# The density of states near the Fermi level and density of crystals that contain molybdenum

Below, the density of states near the Fermi level and density of 10 crystals that contain molybdenum are shown. These values were obtained from PBE calculations in SIESTA. Unlike the other columns, the mean atomic mass is taken from the formula. No calculation is needed for it.

| crystal | DOS within 0.2 eV of the Fermi level (states/eV per atom) | density (g/cm³) | mean atomic mass (u) |
|---|---|---|---|
| MoB4 (Immm) | 0.1 | 5.39 | 27.8 |
| AlMoC2 (P-6m2) | 0.2 | 5.20 | 36.7 |
| MoC (P6_3mc) | 0.4 | 7.43 | 54.0 |
| Ti3MoSi2Ge2 (Pmm2) | 0.5 | 5.85 | 55.1 |
| NbMoSiC (P3m1) | 0.7 | 7.13 | 57.2 |
| W3MoN4 (P3m1) | 0.7 | 12.22 | 87.9 |
| TiNiWMo (F-43m) | 1.3 | 10.83 | 96.6 |
| RuMo (P4/mmm) | 1.1 | 11.03 | 98.5 |
| Nb3AlPtMo3 (R3) | 1.2 | 9.92 | 98.6 |
| AgIrRuMo (P3m1) | 0.8 | 13.44 | 124.3 |

Of all entries, the density of AgIrRuMo is highest (13.44 g/cm³). That of AlMoC2 is lowest (5.20 g/cm³). A tendency is seen between mean atomic mass and density. Where the mean atomic mass is higher, the density is mostly higher too.

Against this tendency, the density of Nb3AlPtMo3 (9.92 g/cm³) is lower than that of W3MoN4 (12.22 g/cm³), although Nb3AlPtMo3 has a higher mean atomic mass (98.6 u against 87.9 u). The lower density of Nb3AlPtMo3 is explained by volume per atom alone. Each atom of Nb3AlPtMo3 takes up 16.51 Å³, while each atom of W3MoN4 takes up 11.95 Å³. This outweighs the higher atomic mass of Nb3AlPtMo3, since density is mean atomic mass over volume per atom. The crystals that contain carbon number 3. A mean density of 6.59 g/cm³ is found for them, against 9.81 g/cm³ for the rest.